The following table contains defect formation energy and gap between filled and empty levels for 11 point defects in crystals that contain magnesium. The values were calculated with GPAW 26.7.0 at the PBEsol level.

<table>
<tr><th>crystal</th><th>crystal structure</th><th>defect</th><th>defect formation energy (eV)</th><th>gap between filled and empty levels (eV)</th></tr>
<tr><td>Mg2TiGeO6</td><td>R3</td><td>Ti vacancy, cell of 39 atoms</td><td>15.2</td><td>0.00</td></tr>
<tr><td>Mg2Zn2SeS3</td><td>P3m1</td><td>S vacancy (next to 1 Mg and 3 Zn), cell of 31 atoms</td><td>3.9</td><td>1.94</td></tr>
<tr><td>KMgF3</td><td>cubic perovskite</td><td>O interstitial, cell of 41 atoms</td><td>3.4</td><td>3.40</td></tr>
<tr><td>MgZn4CdO6</td><td>Pmm2</td><td>O vacancy (next to 1 Cd and 3 Zn), cell of 23 atoms</td><td>3.3</td><td>1.04</td></tr>
<tr><td>MgZn2Cd3Te6</td><td>P3m1</td><td>Te vacancy (site 6 of 6), cell of 35 atoms</td><td>2.9</td><td>0.70</td></tr>
<tr><td>Mg2ZnO3</td><td>P-3m1</td><td>H interstitial, +3% biaxial strain in the (0001) plane, cell of 25 atoms</td><td>2.6</td><td>0.00</td></tr>
<tr><td>MgZn3HgS5</td><td>R3m</td><td>Hg-on-Zn antisite (site 3 of 3), cell of 30 atoms</td><td>1.2</td><td>0.89</td></tr>
<tr><td>LiMgAs</td><td>half-Heusler</td><td>Li interstitial, cell of 25 atoms</td><td>0.6</td><td>0.00</td></tr>
<tr><td>Mg2VBO6</td><td>R3</td><td>F interstitial, cell of 41 atoms</td><td>0.4</td><td>0.41</td></tr>
<tr><td>MgZnSe2</td><td>R3m</td><td>Mg-on-Zn antisite, cell of 28 atoms</td><td>−1.1</td><td>1.76</td></tr>
<tr><td>MgZn2CdO4</td><td>Pm</td><td>Mg interstitial, cell of 33 atoms</td><td>−1.2</td><td>1.09</td></tr>
</table>

The highest defect formation energy in the table is found for the Ti vacancy in Mg2TiGeO6 (15.2 eV), the lowest for the Mg interstitial in MgZn2CdO4 (−1.2 eV). The defect formation energy and the gap between filled and empty levels do not appear to be related in any clear way here.

All defects are neutral. Their energies are given for atoms exchanged with the pure elements.